Computed volume per atom and density in crystals that contain lanthanum

For 10 crystals that contain lanthanum, the volume per atom and density were calculated with optB88-vdW, using CP2K. The values are collected below. The column for mean atomic mass is taken from the formula alone.

```
crystal	mean atomic mass (u)	volume per atom (Å³)	density (g/cm³)
KLaTi2O6 (P4/mmm)	37	12.1	5.07
KLaTi2O6 (Amm2)	37	12.1	5.06
KLaTi2O6 (Fm-3m)	37	12.0	5.10
LaRu4P12 (Im-3)	54	16.0	5.58
LaBC (I4mm)	54	18.9	4.74
LaYCF (R3m)	65	17.9	5.99
LaYCF (R-3m)	65	18.0	5.97
LaIn2 (Imma)	123	29.0	7.03
LaTe (rock salt)	133	34.6	6.40
LaPt5 (P6/mmm)	186	19.2	16.07
```

On the whole, the mean atomic mass rises with the volume per atom: where the volume per atom is larger, the mean atomic mass tends to be higher too. This does not hold for LaBC against LaYCF (R3m). With 18.9 Å³ its volume per atom is larger than the 17.9 Å³ of LaYCF (R3m), but its mean atomic mass is lower: 54 u compared with 65 u. The mean volume per atom is 12.1 Å³ for the 3 crystals that contain potassium and 21.9 Å³ for those that do not. With a volume per atom of 18.9 Å³ for LaBC and 19.2 Å³ for LaPt5, the two are close in volume per atom. Their mean atomic masses, 54 u and 186 u, are not. Of the crystals in the table, LaTe has the largest volume per atom, 34.6 Å³, and KLaTi2O6 (Fm-3m) the smallest, 12.0 Å³.